Results for crystals of two elements: density of states near the Fermi level and Fermi velocity

Entries: 17 crystals of two elements. Columns: density of states near the Fermi level and Fermi velocity, as calculated with WC+SOC in FLEUR. Structures were relaxed beforehand with PBEsol.

\begin{tabular}{lrr}
\hline
crystal & DOS within 0.2 eV of the Fermi level (states/eV per atom) & mean Fermi velocity (×10⁵ m/s) \\
\hline
PtRh (P-3m1) & 1.6 & 3.136 \\
LaHg (CsCl type) & 1.4 & 3.340 \\
YHg (CsCl type) & 1.1 & 3.265 \\
CuRh (P-3m1) & 1.1 & 3.353 \\
RhRu (P-3m1) & 1.0 & 4.620 \\
LuHg (CsCl type) & 0.7 & 4.669 \\
WN (WC type) & 0.5 & 6.697 \\
PdTe2 (CdI2 type) & 0.5 & 6.348 \\
LiPd (WC type) & 0.3 & 7.457 \\
NbSi2 (I4/mmm) & 0.3 & 6.763 \\
ScB2 (P6/mmm) & 0.3 & 6.017 \\
WGe (WC type) & 0.3 & 4.621 \\
InAg (WC type) & 0.3 & 11.261 \\
NiSi (Pmmn) & 0.3 & 5.868 \\
TaSi2 (I4/mmm) & 0.3 & 7.519 \\
PdSi (Pmmn) & 0.2 & 7.189 \\
WC (WC type) & 0.2 & 4.941 \\
\hline
\end{tabular}

The Fermi velocity tends to fall as the density of states near the Fermi level rises, with some exceptions. WN and WGe run against this: WN has the higher density of states near the Fermi level (0.5 states/eV per atom against 0.3 states/eV per atom), yet its Fermi velocity is higher, 6.697 ×10⁵ m/s against 4.621 ×10⁵ m/s. InAg has the highest Fermi velocity (11.261 ×10⁵ m/s), PtRh the lowest (3.136 ×10⁵ m/s).